In the table below are the gap between filled and empty levels and outward shift of the neighbours of 9 point defects in crystals that contain oxygen. These values were not taken from elsewhere but calculated by us with PBE in VASP.

| crystal | crystal structure | defect | gap between filled and empty levels (eV) | mean outward shift of neighbours (Å) |
|---|---|---|---|---|
| MgHf2ZnO6 | R3 | Mg vacancy, cell of 39 atoms | 0.116 | 0.2 |
| HfTiPb2O6 | P4mm | Pb vacancy, cell of 29 atoms | 0.452 | 0.2 |
| TaAgO3 | R-3c | Ag-on-Ta antisite, cell of 30 atoms | 0.105 | 0.2 |
| KNa2AuO2 | Pnnm | K vacancy, cell of 23 atoms | 0.000 | 0.1 |
| LuAl3O6 | R3 | Lu vacancy, cell of 39 atoms | 0.000 | 0.1 |
| AlInCdO4 | R3m | Cd vacancy, cell of 27 atoms | 0.000 | 0.0 |
| Sc2AlBiO6 | R3 | Bi vacancy, cell of 39 atoms | 0.177 | 0.0 |
| LiTaO3 | Cmcm | Ta-on-Li antisite, cell of 30 atoms | 0.000 | 0.0 |
| LaScAl2O6 | Imm2 | Sc-on-La antisite, cell of 40 atoms | 3.606 | -0.2 |

We see no clear relation between the gap between filled and empty levels and the outward shift of the neighbours in this table.